This table gives calculated values of Poisson's ratio, Young's modulus and Debye temperature for 18 crystals of space group Amm2. The calculations were done with MACE-MPA-0 in MACE 0.3.16.

```
crystal        Poisson's ratio  Young's modulus (GPa)  elastic Debye temperature (K)
VMnB2                   0.2011                  415.5                         850.19
CaZrSi2                 0.2131                  139.7                         465.95
BaNa3Sr2P3              0.2345                   63.7                         309.38
Ba2Na3SrP3              0.2423                   57.6                         281.21
Li8SiGeO8               0.2533                  130.7                         681.97
TaNbMo2P4               0.2553                  322.6                         531.12
Li8TiSnO8               0.2780                  107.9                         562.77
CsRbCa2Y2Te6            0.2853                   20.4                         132.29
Ti3Co2NiSi3             0.3055                  214.9                         536.25
Al2In2Sb3As             0.3060                   55.2                         221.33
ZrSiPb2O6               0.3106                   91.6                         299.43
GaIn3Sb2P2              0.3147                   55.8                         220.95
TaReW                   0.3284                  359.0                         353.74
Cu4Hg2GeSnTe8           0.3312                   42.1                         168.70
Co3PtSi2Ge2             0.3472                  139.1                         337.22
Ti3Ni5                  0.3519                  138.1                         383.32
La2TiFeO6               0.3556                   39.0                         236.60
ScGaB2N4                0.3753                  167.7                         599.82
```

Of the crystals in the table, VMnB2 has the highest Young's modulus, at 415.5 GPa, and CsRbCa2Y2Te6 has the lowest, at 20.4 GPa. There is a tendency here: the higher the Young's modulus, the higher the Debye temperature. It does not hold for every pair. Compared with Li8SiGeO8, TaReW has the higher Young's modulus (359.0 GPa against 130.7 GPa), yet its Debye temperature of 353.74 K is lower than the 681.97 K of Li8SiGeO8.